**Calculated Fermi velocities for crystals of space group R-3m**

For 14 crystals of space group R-3m, the Fermi velocities were calculated at the PBE+D3 level in CP2K. The results are tabulated below. No calculation was needed for the mean atomic mass, which followed from the formula.

| crystal | mean atomic mass (u) | mean Fermi velocity (×10⁵ m/s) |
|---|---|---|
| Ag2SeS | 81.7 | 6.9 |
| Lu2BiAs | 158.5 | 6.9 |
| Ca2P | 37.0 | 2.9 |
| Ag2PSe | 81.4 | 7.0 |
| Ag2TeSe | 105.6 | 7.7 |
| LiZn | 36.2 | 10.0 |
| Ca2N | 31.4 | 4.6 |
| LiIn | 60.9 | 9.2 |
| Lu2BiP | 147.5 | 5.8 |
| LiCu | 35.2 | 8.9 |
| Lu2BiSb | 170.2 | 7.4 |
| GaAuTe2 | 130.5 | 8.5 |
| As | 74.9 | 15.9 |
| AlCd | 69.7 | 13.7 |

Across these crystals, the mean atomic mass gave no useful indication of the Fermi velocity. In the series Lu2BiP 5.8 ×10⁵ m/s, Lu2BiAs 6.9 ×10⁵ m/s, Lu2BiSb 7.4 ×10⁵ m/s, where one element moved down a group, the Fermi velocity rose at each step.